**Maximum atomic spin moment and density of states near the Fermi level computed for silicon-doped crystals**

I calculated the maximum atomic spin moment and density of states near the Fermi level of 7 silicon-doped crystals with r2SCAN, using VASP 6.6.1, and the values are collected in the table below.

```
crystal    crystal structure                      defect  max. spin moment of an atom (μB)  DOS within 0.4 eV of the Fermi level (states/eV per atom)
TaAlCo2              Heusler  Si-doped, cell of 32 atoms                              1.21                                                        0.2
Al3CoCuIr               P4mm  Si-doped, cell of 24 atoms                              0.81                                                        0.2
TiAlCo2              Heusler  Si-doped, cell of 32 atoms                              0.86                                                        0.3
VO2                 P4_2/mnm  Si-doped, cell of 24 atoms                              1.80                                                        0.4
Mn3Al10             P6_3/mmc  Si-doped, cell of 26 atoms                              2.13                                                        0.4
Fe6Ge2B                P-62m  Si-doped, cell of 27 atoms                              2.51                                                        0.4
GaFe               CsCl type  Si-doped, cell of 32 atoms                              2.40                                                        0.9
```

I get the largest maximum atomic spin moment for Si-doped Fe6Ge2B (2.51 μB) and the smallest maximum atomic spin moment for Si-doped Al3CoCuIr (0.81 μB). There is a loose tendency for crystals with a larger maximum atomic spin moment to have a higher density of states near the Fermi level too. Si-doped TaAlCo2 and Si-doped TiAlCo2 don't fit the trend. Although Si-doped TaAlCo2 has the larger maximum atomic spin moment (1.21 μB versus 0.86 μB), its density of states near the Fermi level is lower: 0.2 states/eV per atom against 0.3 states/eV per atom. Among the 3 crystals that contain cobalt, the mean maximum atomic spin moment is 0.96 μB, compared with 2.21 μB for the remaining ones.